For 13 crystals of four elements, the volume per atom and formation energy were obtained from PBE+U calculations carried out in VASP, and the results are compiled below. The values of the mean atomic mass are derived from the composition alone and are not results of the calculations.

| crystal | structure | volume per atom (Å³) | mean atomic mass (u) | formation energy (eV/atom) |
|---|---|---|---|---|
| Mg3FeSi2O8 | Pmc2_1 | 10.87 | 22.35 | −3.001 |
| Na6TiCr2F18 | P321 | 14.40 | 23.40 | −3.123 |
| Li4V5Cr3O16 | Cm | 10.28 | 24.80 | −2.456 |
| Ca2VFeO5 | Cc | 12.98 | 29.66 | −2.696 |
| CaZnNiF6 | P-31c | 13.32 | 30.90 | −3.070 |
| Zn2Cr2SiO7 | P-42_1m | 13.45 | 31.24 | −2.104 |
| Zn2Cr3SbO8 | C2/m | 11.89 | 38.32 | −2.002 |
| Mn7AgRh2O12 | C2 | 11.98 | 40.47 | −1.624 |
| Ba2YFe4O8 | Cmmm | 14.48 | 47.66 | −2.330 |
| BaTbMn2O5 | P4/nmm | 13.62 | 54.01 | −2.824 |
| GdReClO4 | P-1 | 18.37 | 63.27 | −2.612 |
| EuY2Ga6Ni9 | P6/mmm | 15.29 | 70.91 | −0.513 |
| Eu3Pd7BC | P6_3/mmc | 17.71 | 101.97 | −0.419 |

The upper end of the volume per atom range is occupied by GdReClO4 (18.37 Å³) and the lower end by Li4V5Cr3O16 (10.28 Å³). A higher mean atomic mass is generally accompanied by a larger volume per atom, although the trend is not strict. One counterexample is found in Zn2Cr3SbO8, whose mean atomic mass is higher than that of Na6TiCr2F18 (38.32 u against 23.40 u) while its volume per atom is smaller (11.89 Å³ against 14.40 Å³). The mean volume per atom is 13.10 Å³ for the 9 members that contain oxygen and 15.18 Å³ for the remainder of the set.